Lattice parameter a, bulk modulus and band gap results for crystals with the zinc-blende structure

For 6 crystals with the zinc-blende structure, the lattice parameter a, bulk modulus and band gap were calculated at the rev-vdW-DF2 level in VASP. The results are tabulated below.

```
crystal  a (Å)  bulk modulus (GPa)  band gap (eV)
CdSe     6.153                48.3            0.4
InN      5.024               126.3            0.0
BAs      4.806               134.1            1.2
BP       4.539               164.2            1.3
SiC      4.372               214.7            1.4
BN       3.618               378.4            4.5
```

The bulk modulus ranged from 48.3 GPa for CdSe to 378.4 GPa for BN. The order of the entries by bulk modulus was the reverse of their order by lattice parameter a throughout. In the series BN 378.4 GPa, BP 164.2 GPa, BAs 134.1 GPa, where one element moved down a group, the bulk modulus fell at each step. A mean bulk modulus of 225.6 GPa was found for the 3 crystals that contain boron, compared with 129.8 GPa for the remainder.